## Band gaps of crystals of three elements

We calculated the band gaps of 11 crystals of three elements with SCAN, using VASP. The results are listed below. Structure relaxation was done separately, with PBE+D3(BJ), before these runs. Unlike the other columns, the mean atomic mass is fixed by the formula alone.

```
crystal  structure  mean atomic mass (u)  band gap (eV)
BaSnF4      P4/nmm                    55          3.910
W2SeS3        P3m1                    90          0.960
WMo3S8       P-6m2                    61          0.891
MgPbO2        Amm2                    66          0.880
Mo2SeS3         Cm                    61          0.838
MoSeS        P-6m2                    69          0.719
GeSeS         P3m1                    61          0.193
WAsI         P-6m2                   129          0.000
ReSeS        P-3m1                    99          0.000
HfWS4        P-3m1                    82          0.000
NbBiSe4     Pmn2_1                   103          0.000
```

There is a tendency for the band gap to be smaller when the mean atomic mass is higher. The tendency does not hold for W2SeS3 and GeSeS. Although W2SeS3 has a higher mean atomic mass (90 u against 61 u), its band gap of 0.960 eV is larger than the 0.193 eV of GeSeS.